Calculated formation energy, band gap and effective electron mass of crystals that contain oxygen

Listed here are 11 crystals that contain oxygen with their formation energy, band gap and effective electron mass, all calculated at the PBEsol level using the unnamed plane-wave code.

```
crystal,structure,formation energy (eV/atom),band gap (eV),electron mass (mₑ)
ZnSn5O6,Cm,-1.26,0.83,0.619
Sn3O4,P4_2/mbc,-1.49,1.38,0.297
CdSiO3,Imm2,-2.00,1.63,0.281
Cs5RbO6,Imm2,-1.10,1.72,0.582
LaTaPb2O6,Pmm2,-2.26,1.76,0.397
Mg5CdO6,Cm,-2.39,2.08,0.320
TaNbGa2O8,I-42d,-2.38,2.12,0.561
BaHfTi2O7,Imma,-3.11,2.59,1.008
LaLuIn2O6,R32,-2.46,2.65,0.386
Mg2HfGeO6,R3,-2.67,3.98,0.448
LuYAl2O6,Pmma,-3.37,4.47,0.760
```

The largest band gap belongs to LuYAl2O6 (4.47 eV), the smallest band gap to ZnSn5O6 (0.83 eV). Crystals with a higher formation energy tend to have a smaller band gap. Not every pair fits. Cs5RbO6 has a formation energy of -1.10 eV/atom and Sn3O4 one of -1.49 eV/atom, yet the band gap of Cs5RbO6 (1.72 eV) is larger than that of Sn3O4 (1.38 eV).